**Computed values of elastic constant C12, elastic constant C11, longitudinal speed of sound and elastic constant C44 for crystals of space group P-6m2**

Unnamed-code calculations at the r2SCAN level were carried out for 16 crystals of space group P-6m2, and the resulting elastic constant C12, elastic constant C11, longitudinal speed of sound and elastic constant C44 are tabulated below.

```
crystal	C12 (GPa)	C11 (GPa)	longitudinal speed of sound (km/s)	C44 (GPa)
WMo2C3	228	674.0	8.2	281.06
NbMo2CN2	185	662.3	8.9	216.92
HfWN2	183	604.8	6.3	194.21
HfTaNb2N4	203	610.1	7.2	176.74
VMo3N4	177	653.9	8.7	159.38
TaMoN2	179	625.9	7.1	153.03
HfMoN2	199	497.1	6.5	136.02
Zr2HfTaN4	156	548.0	6.9	131.14
Zr2HfNbN4	153	525.9	7.3	126.89
NiRu3	195	533.2	6.6	123.87
HfTi2NbN4	164	560.7	7.7	106.55
TiAl2Rh	78	208.2	6.6	103.23
LuGaIn2O6	170	256.8	5.8	69.87
TaVC2	181	503.9	6.6	53.40
InCu2Sb	84	129.3	4.1	48.46
TiAgPt2	132	238.5	4.0	32.65
```

The highest longitudinal speed of sound in the table is found for NbMo2CN2 (8.9 km/s), the lowest for TiAgPt2 (4.0 km/s). The longitudinal speed of sound is mostly higher where the elastic constant C11 is higher. This tendency is not followed by HfWN2 and Zr2HfNbN4. Although HfWN2 has the higher elastic constant C11 (604.8 GPa against 525.9 GPa), its longitudinal speed of sound is lower (6.3 km/s against 7.3 km/s). A mean longitudinal speed of sound of 7.9 km/s is found for the 5 crystals that contain molybdenum, compared with 6.3 km/s for the remainder.